For 6 crystals of space group C222 that contain silver, the lattice parameter c, lattice parameter b and formation energy were computed with LDA using VASP, and the results are given in the table.

```
crystal     c (Å)  b (Å)  formation energy (eV/atom)
Li2AgAu5   5.5253   8.13                       -0.35
Mg3Ag5     5.6075   8.53                       -0.22
Mg3CuAg4   5.5207   8.46                       -0.16
Mg3Cu2Ag3  5.4477   8.40                       -0.12
Mg3Cu3Ag2  5.4147   8.07                       -0.07
AgAuSn8    6.4762  11.67                       -0.06
```

Of the crystals listed, AgAuSn8 has the largest lattice parameter b, at 11.67 Å, and Mg3Cu3Ag2 has the smallest, at 8.07 Å. In most cases, a crystal with a larger lattice parameter c than another also has the larger lattice parameter b of the two. Compared with Mg3CuAg4, Li2AgAu5 has a larger lattice parameter c (5.5253 Å versus 5.5207 Å) but a smaller lattice parameter b (8.13 Å versus 8.46 Å), contrary to the general pattern.